Listed below are the volume per atom and formation energy of 11 crystals of the Cu3Au type, as calculated with PET-OMAD-S in UPET. Mean atomic masses are derived from the formulas and do not come from the calculations.

```
crystal  volume per atom (Å³)  formation energy (eV/atom)  mean atomic mass (u)
LaPb3                  29.504                     -0.3722                 190.1
ZnAu3                  16.128                     -0.1479                 164.1
Ta3Cu                  16.199                      0.1272                 151.6
Zr3Hf                  22.020                      0.0370                 113.0
YSn3                   25.064                     -0.5187                 111.3
Sr3La                  46.251                      0.2233                 100.4
TaZn3                  14.454                     -0.1044                  94.3
AlIn3                  23.490                      0.1106                  92.9
Nb3Ge                  16.676                     -0.2211                  87.8
Zr3Si                  19.043                     -0.4825                  75.4
K3Ag                   44.477                      0.1887                  56.3
```

The largest volume per atom in the table belongs to Sr3La, at 46.251 Å³, and the smallest to TaZn3, at 14.454 Å³. As far as this table goes, formation energy does not follow volume per atom in any clear way.